# Computed formation energy and band gap for crystals of space group Cmcm

For this numerical experiment the formation energy and band gap of 9 crystals of space group Cmcm were calculated with PBEsol, using ABINIT, and the results are collected in the following table. The mean atomic mass is included for comparison. It follows from the formula and is not an outcome of the calculations.

```
crystal	formation energy (eV/atom)	band gap (eV)	mean atomic mass (u)
Al2O3	-2.856	4.5	20.4
Li2CrO4	-2.059	2.5	18.6
NaLiCrO4	-2.020	2.7	20.8
Na2SO4	-1.891	5.1	20.3
Na2SeO4	-1.384	3.5	27.0
LiH2BrO	-1.367	4.5	21.0
Na2TeO4	-1.293	2.2	33.9
ZrSi	-1.026	0.0	59.7
YbSi	-0.663	0.0	100.6
```

At the upper end of the formation energy values stands YbSi with -0.663 eV/atom, and at the lower end stands Al2O3 with -2.856 eV/atom. As a rule, though not without exceptions, the crystals with a higher mean atomic mass are also those with a higher formation energy. An exception to the trend appears when Al2O3 is compared with Li2CrO4. The mean atomic mass of Al2O3, 20.4 u, is higher than that of Li2CrO4, 18.6 u, and still its formation energy is lower, -2.856 eV/atom against -2.059 eV/atom.